The band gaps of 10 crystals of space group Cm appear in the table that follows. They come from calculations with PBEsol, carried out in Quantum ESPRESSO 7.5. The mean atomic mass column is obtained from the formula alone, not from the computed results.

```
crystal       mean atomic mass (u)  band gap (eV)
Hg5Se2S3                       126           0.00
La2Al6AuPt                      83           0.00
GaB5As3N3                       33           0.00
In4HgSb4Se                     123           0.00
Al2B2SbN3                       30           0.00
YSc3AlN5                        32           0.16
AlGaIn4As3P3                    73           0.29
HfTiW2N4O4                      60           0.96
Ta3VN4O4                        59           1.23
BaSr3Si4N8                      39           2.68
```

Splitting the table, the mean band gap is 0.84 eV for the 6 crystals that contain nitrogen and 0.07 eV for the remaining ones. The band gap does not follow the mean atomic mass in any obvious way here. These calculations say nothing about whether each crystal can be made, and a number of them exist only on paper.